Each row gives the lattice parameter b and lattice parameter c of one of 16 crystals of space group Cmm2 that contain carbon, as calculated with PBE in VASP 6.6.1.

| crystal | b (Å) | c (Å) |
|---|---|---|
| Hf3Ge2PbC2 | 8.726 | 5.997 |
| Si3Ge2SnC2 | 7.818 | 5.360 |
| TmFe2Co2C | 8.763 | 6.668 |
| Ta3Ge2PbC2 | 8.856 | 5.731 |
| Zr3Ge2PbC2 | 8.642 | 6.067 |
| Mo3Ge2PbC2 | 8.739 | 5.782 |
| Si5Sn2C | 7.817 | 5.556 |
| Ti2Ta2CN | 7.260 | 6.222 |
| Zr2GeSn2C3 | 7.724 | 5.195 |
| Si3Ge2C3 | 6.803 | 4.768 |
| Ta2Nb2CN3 | 5.957 | 5.165 |
| SiGe2Sn3C2 | 8.154 | 5.772 |
| NbSi3Ge2C2 | 7.430 | 5.491 |
| Zn3Cd3Se2C2 | 8.255 | 6.283 |
| Si5GeC2 | 7.039 | 5.071 |
| Ta2Nb2C3N | 6.053 | 5.257 |

The largest lattice parameter b in the table belongs to Ta3Ge2PbC2 (8.856 Å), the smallest to Ta2Nb2CN3 (5.957 Å). As a rule, a larger lattice parameter c goes with a larger lattice parameter b, though not in every case. An exception: Ti2Ta2CN, with lattice parameter c 6.222 Å, has a lattice parameter b of 7.260 Å, while Ta3Ge2PbC2, with lattice parameter c 5.731 Å, has 8.856 Å. So Ti2Ta2CN has the larger lattice parameter c, but its lattice parameter b is smaller. The mean lattice parameter b is 6.423 Å among the 3 crystals that contain nitrogen and 8.059 Å among the rest.